**Crystals of space group P1 that contain selenium: band gaps**

For 16 crystals of space group P1 that contain selenium, band gaps were calculated with HSE06@PBE using GPAW 26.7.0. The results are tabulated below. The calculations use structures relaxed with PBEsol. The mean atomic mass is not a calculated result but follows from the formula.

| crystal | band gap (eV) | mean atomic mass (u) |
|---|---|---|
| Ge2SnTe2Se | 0.5 | 99.7 |
| Te2Se7 | 0.7 | 89.8 |
| Al2CdTe2Se2 | 1.2 | 82.8 |
| Na4ZrSnSe6 | 1.3 | 64.6 |
| Ba2Se3S | 1.4 | 90.6 |
| GePbSeS3 | 1.5 | 75.8 |
| MgZn3Hg2Se6 | 1.5 | 91.3 |
| Ga2CdSe4 | 1.5 | 81.1 |
| Zn4Cd8Te4Se3S5 | 1.5 | 86.2 |
| In4Se5S | 1.8 | 88.6 |
| Ba2SeS3 | 2.0 | 75.0 |
| Al3GaTeSeS2 | 2.3 | 52.7 |
| Mg3ZnCd2Se6 | 2.5 | 69.7 |
| Zn5TeSeS3 | 2.7 | 63.0 |
| SiSeS | 3.5 | 46.4 |
| Cs4H4Se3SO16 | 5.8 | 37.9 |

The band gap and the mean atomic mass largely run against each other: a larger band gap usually comes with a lower mean atomic mass. In4Se5S departs from this. Its band gap is larger than that of Na4ZrSnSe6 (1.8 eV against 1.3 eV), yet its mean atomic mass is higher (88.6 u against 64.6 u). The 9 crystals that contain sulfur have a mean band gap of 2.5 eV, the others one of 1.3 eV. The band gap ranges from 0.5 eV for Ge2SnTe2Se to 5.8 eV for Cs4H4Se3SO16.